We calculated the density and volume per atom of 15 crystals of space group C2/m using MACE-MPA-0+D3(BJ) as implemented in MACE, and the results are collected in the following table.

```
crystal,density (g/cm³),volume per atom (Å³)
Bi4Te3S3,7.049,30.97
YCl3,2.663,30.44
InSb2Se4Br,5.691,27.50
InCuBr4,5.199,26.51
GaCuBr4,5.035,24.89
AlCuBr4,4.605,24.65
GaAgCl4,3.723,23.74
Ca6Si2SO,2.437,23.49
ZrSeS,4.783,23.41
ZrHfSe2S2,5.948,22.88
PtSnS4,5.952,20.55
Zn2GeSn2O8,5.877,12.36
AlGaCu2O4,5.627,10.62
Sc3Ga2N5,5.441,10.51
ScAlN2,4.210,9.86
```

The density does not follow the volume per atom in any evident way across this set. The density of a crystal is its mean atomic mass over its volume per atom. Taking the mass in u and the volume in Å³, the density in g/cm³ is this ratio times 1.6605.